Mean nearest-neighbour distance and minimum direct gap of crystals that contain zinc

Here you will find 10 crystals that contain zinc, each with its mean nearest-neighbour distance and minimum direct gap as calculated in VASP at the PBEsol level.

| crystal | mean nearest-neighbour distance (Å) | minimum direct gap (eV) |
|---|---|---|
| Zn5Te4Se (I-4m2) | 2.58 | 1.09 |
| Mg2Zn3S5 (R3m) | 2.35 | 2.29 |
| Zn3CdTe4 (P-4m2) | 2.66 | 1.00 |
| Zn6SeS5 (P-4m2) | 2.33 | 1.85 |
| Sc2Zn3O6 (R3m) | 1.98 | 1.95 |
| ZnTl2GeSe4 (I-42m) | 2.61 | 0.22 |
| Zn8SeS7 (P3m1) | 2.33 | 1.57 |
| Mg3ZnO4 (P4/mmm) | 2.10 | 3.50 |
| ZnCu2SiTe4 (I-42m) | 2.55 | 0.26 |
| Mg3Zn2S5 (I4/mmm) | 2.54 | 1.29 |

Of all the crystals listed, Zn3CdTe4 comes out with the largest mean nearest-neighbour distance (2.66 Å), while Sc2Zn3O6 has the smallest (1.98 Å). The minimum direct gap mostly falls as the mean nearest-neighbour distance rises. Mg2Zn3S5 does not fit this tendency. Its mean nearest-neighbour distance is larger than that of Zn6SeS5 (2.35 Å against 2.33 Å), yet its minimum direct gap is larger (2.29 eV against 1.85 eV).